Electron affinity, minimum direct gap and ionisation energy for a set of films that contain gallium

For this exercise we computed the electron affinity, minimum direct gap and ionisation energy of 15 films that contain gallium with r2SCAN, using GPAW, and collected the results in the following table. The crystal structures used here had been relaxed beforehand with LDA.

| crystal | crystal structure | film | electron affinity (eV) | minimum direct gap (eV) | ionisation energy (eV) |
|---|---|---|---|---|---|
| GaBP2(11-20) | R3m | 7.0 Å | 4.59 | 1.3 | 5.59 |
| Ga3In2N5(110) | – | 8 Å, In at the surface | 4.39 | 0.3 | 4.68 |
| GaAs(110) | Pa-3 | 9.7 Å | 4.25 | 0.7 | 4.90 |
| Ga2O3(100) | – | 12 Å, Ga at the surface | 4.23 | 3.1 | 7.34 |
| Ga3AsP2(100) | I-4m2 | 7.7 Å | 4.10 | 1.9 | 5.42 |
| Ga3InO6(100) | – | 12 Å, In at the surface | 3.96 | 2.9 | 6.85 |
| GaInAsP(11-20) | R3m | 8.1 Å | 3.89 | 1.8 | 5.35 |
| GaN(110) | – | 8 Å, Ga at the surface | 3.85 | 2.2 | 5.96 |
| Ga3AlAs4(010) | Cm | 9.9 Å | 3.83 | 1.9 | 5.47 |
| GaAlAs2(010) | Cm | 11.9 Å | 3.81 | 1.9 | 5.49 |
| GaP(10-10) | wurtzite | 9.9 Å | 3.77 | 1.8 | 5.45 |
| GaCuSe2(110) | I-42d | 7.8 Å | 3.75 | 1.5 | 5.24 |
| Ga3SbAsP(11-20) | P3m1 | 4.0 Å | 3.61 | 2.0 | 5.43 |
| AlGa3O6(100) | – | 12 Å, Al at the surface | 3.51 | 3.5 | 7.02 |
| GaInBiAs(11-20) | P3m1 | 4.3 Å | 3.49 | 1.6 | 5.11 |

Crystals with a higher ionisation energy tend to have a larger minimum direct gap as well. Not every pair follows the trend. Compare GaBP2(11-20) and Ga3AsP2(100): the ionisation energy is 5.59 eV for GaBP2(11-20) and 5.42 eV for Ga3AsP2(100), while the minimum direct gap is 1.3 eV and 1.9 eV, so here the minimum direct gap is smaller for the crystal whose ionisation energy is higher.